Calculated shear modulus, density and bulk modulus for crystals of space group Imm2 that contain nitrogen

Below are the shear modulus, density and bulk modulus for 10 crystals of space group Imm2 that contain nitrogen, calculated with PET-MAD-S 1.6 as implemented in UPET 0.3.1.

| crystal | shear modulus (GPa) | density (g/cm³) | bulk modulus (GPa) |
|---|---|---|---|
| In5AsN4 | 43.67 | 6.68 | 111 |
| Ga3As2N | 53.35 | 5.64 | 87 |
| Al3P2N | 66.52 | 2.63 | 110 |
| Ga3AsN2 | 70.77 | 5.98 | 128 |
| Ga2In3N5 | 72.32 | 6.68 | 155 |
| Al2Ga2InN5 | 102.27 | 5.35 | 184 |
| TaNb2CN2 | 126.21 | 10.21 | 283 |
| Zr3HfTiN5 | 134.76 | 8.17 | 217 |
| Zr4NbC3N2 | 157.89 | 7.01 | 236 |
| Ta2NbN3 | 216.19 | 12.75 | 272 |

The density is highest for Ta2NbN3, at 12.75 g/cm³, and lowest for Al3P2N, at 2.63 g/cm³. Crystals with a higher density tend to have a higher bulk modulus as well, though the trend is not strict. The trend breaks for In5AsN4 relative to Al2Ga2InN5, where a higher density (6.68 g/cm³ rather than 5.35 g/cm³) comes with a bulk modulus that is lower, namely 111 GPa rather than 184 GPa. Averaged over the 3 entries that contain niobium, the density is 9.99 g/cm³, while the remaining crystals average 5.88 g/cm³. Calculations like these do not tell us whether all of these crystals can actually be made, and some of them exist only on paper.